Crystals that contain manganese: calculated volume per atom, net spin moment per atom and formation energy

In this example we computed the volume per atom, net spin moment per atom and formation energy of 12 crystals that contain manganese. Every calculation used PBE+U and was run in VASP.

```
crystal      structure  volume per atom (Å³)  net moment per atom (μB)  formation energy (eV/atom)
RbMnAs3O9        P-6c2                 17.09                     0.000                       -1.84
SrMn2Si2O7        Cmcm                 14.67                     0.000                       -2.94
RbMnBO3          P2_13                 15.82                     0.000                       -2.42
K2MnHgF6        I4/mmm                 17.33                     0.000                       -2.62
Ba3MnO5         I4/mcm                 17.74                     0.000                       -2.66
MnGa7Bi4O18         P2                 13.68                     0.133                       -2.05
Rb3MnF7         P4/mbm                 18.37                     0.273                       -2.91
Na2MnSi2O6        Fdd2                 13.85                     0.455                       -2.75
Sc2Mn2O7         Fd-3m                 10.38                     0.545                       -2.81
NaLuMn2O6       Pmn2_1                 10.38                     0.600                       -2.41
BaMn4Cu3O12       Im-3                 10.61                     0.750                       -1.67
Mn3SnO7         P2_1/m                 11.36                     0.938                       -1.76
```

When we sorted the crystals by net spin moment per atom, the volume per atom mostly went the other way: where the net spin moment per atom was larger, the volume per atom was usually smaller. The trend did not hold for every pair. Rb3MnF7 had the larger net spin moment per atom (0.273 μB against 0.000 μB), yet its volume per atom (18.37 Å³) was larger than that of SrMn2Si2O7 (14.67 Å³).